**Point defects in crystals that contain sulfur and their computed maximum gap near the Fermi level, change in volume per atom and distance to the site's neighbours**

The table below covers 13 point defects in crystals that contain sulfur. For each one it gives the maximum gap near the Fermi level, change in volume per atom and distance to the site's neighbours as I computed them with rev-vdW-DF2 in CP2K 2026.2.

| crystal | crystal structure | defect | max. gap near the Fermi level (eV) | change in volume (%) | mean distance to neighbours (Å) |
|---|---|---|---|---|---|
| KLuS2 | C2/m | 25% Hf, −1.5% biaxial strain in the (10-10) plane | 1.827 | -2.134 | 2.5981 |
| BiSI | Pnma | Hf-doped, cell of 24 atoms | 1.577 | 1.011 | 2.4291 |
| HfS3 | P2_1/m | Zr-doped, cell of 48 atoms | 1.170 | 0.252 | 2.6328 |
| WMoS4 | P-6m2 | 11.1% Sc, −0.5% biaxial strain in the (0001) plane | 0.905 | -0.762 | 2.4794 |
| WS2 | R3m | 14.3% V | 0.872 | -1.590 | 2.3656 |
| HfSeS | Cm | 16.7% N | 0.847 | -2.801 | 2.0414 |
| ZrHfSnS6 | P3m1 | Se-doped, cell of 36 atoms | 0.789 | 0.769 | 2.7018 |
| W2TeS3 | Pmn2_1 | Br-doped, cell of 24 atoms | 0.539 | -1.789 | 2.6861 |
| ZrHfS4 | P2/m | As-doped, +2% biaxial strain in the (100) plane, cell of 24 atoms | 0.457 | -0.880 | 2.6941 |
| Hf2Se3S | Pm | Te-doped, cell of 24 atoms | 0.392 | 1.955 | 2.8884 |
| MoS2 | P6_3/mmc | 12.5% Hf | 0.362 | 1.654 | 2.4879 |
| Pb3TeSeS | P3m1 | P-doped, cell of 24 atoms | 0.329 | -2.999 | 3.0333 |
| PbS | rock salt | P-doped, cell of 32 atoms | 0.251 | -0.707 | 2.9658 |

I get the largest distance to the site's neighbours for P-doped Pb3TeSeS, 3.0333 Å, and the smallest distance to the site's neighbours for HfSeS with 16.7% N, 2.0414 Å. The maximum gap near the Fermi level and the distance to the site's neighbours run against each other fairly well: a larger maximum gap near the Fermi level mostly means a smaller distance to the site's neighbours, with some exceptions. It doesn't hold for every pair. For KLuS2 with 25% Hf I get a maximum gap near the Fermi level of 1.827 eV and a distance to the site's neighbours of 2.5981 Å, for HfSeS with 16.7% N a maximum gap near the Fermi level of 0.847 eV and a distance to the site's neighbours of 2.0414 Å, so KLuS2 with 25% Hf has the larger maximum gap near the Fermi level but its distance to the site's neighbours is larger.